Calculated values of surface energy and mean nearest-neighbour distance for 10 films with (11-20) faces follow. Method: EAM. Program: LAMMPS.

```
crystal         crystal structure    film  surface energy (J/m²)  mean nearest-neighbour distance (Å)
FeNi(11-20)               WC type   6.2 Å                    1.8                                2.433
Cu3Au(11-20)                 R-3m   4.0 Å                    1.6                                2.495
Al5Ni2(11-20)                R-3m   5.6 Å                    1.4                                2.510
FePd(11-20)                  R-3m   5.3 Å                    1.8                                2.559
CoAg(11-20)                  R-3m   4.1 Å                    1.4                                2.563
AlCu(11-20)                  R-3m   7.0 Å                    1.4                                2.569
Al2NiAg(11-20)                R3m   7.1 Å                    1.2                                2.616
AlAg(11-20)               WC type   7.4 Å                    1.1                                2.757
Ag(11-20)                     hcp   5.9 Å                    0.8                                2.823
ZrTi2(11-20)                P-6m2  11.7 Å                    1.3                                2.832
```

The largest mean nearest-neighbour distance belongs to ZrTi2(11-20) (2.832 Å), the smallest mean nearest-neighbour distance to FeNi(11-20) (2.433 Å). Where the surface energy is higher, the mean nearest-neighbour distance is mostly smaller. Against this, ZrTi2(11-20) has a higher surface energy than AlAg(11-20) (1.3 J/m² against 1.1 J/m²) but a larger mean nearest-neighbour distance (2.832 Å against 2.757 Å).